Crystals that contain platinum, calculated density and volume per atom

For 9 crystals that contain platinum, UPET calculations at the PET-OMat-S level give the density and volume per atom shown below. Unlike the other columns, mean atomic mass is taken from the formula rather than calculated.

```
crystal            density (g/cm³)  mean atomic mass (u)  volume per atom (Å³)
YPt5 (P6/mmm)                16.03                 177.4                  18.4
Ag2PtIr (Pmm2)               15.50                 150.8                  16.2
ScInPt2 (Heusler)            12.70                 137.5                  18.0
MnNi2Pt3 (P2/m)              15.71                 126.3                  13.3
HfPtRuSi2 (I-4m2)            11.26                 106.2                  15.7
Co2NiCuPt2 (Pmm2)            13.66                 105.0                  12.8
CoPtMo6 (Pm-3)               11.40                 103.7                  15.1
Mn3Fe2Ni4Pt3 (Pm)            12.63                  91.4                  12.0
Ni7Pt (C2/m)                 10.96                  75.7                  11.5
```

The volume per atom is mostly larger where the mean atomic mass is higher. Against this tendency, the mean atomic mass of Ag2PtIr exceeds that of ScInPt2 (150.8 u against 137.5 u), while its volume per atom is smaller: 16.2 Å³ against 18.0 Å³. The largest volume per atom belongs to YPt5 (18.4 Å³), the smallest to Ni7Pt (11.5 Å³). For the 4 crystals that contain nickel, the mean volume per atom comes to 12.4 Å³. The remaining crystals give 16.7 Å³.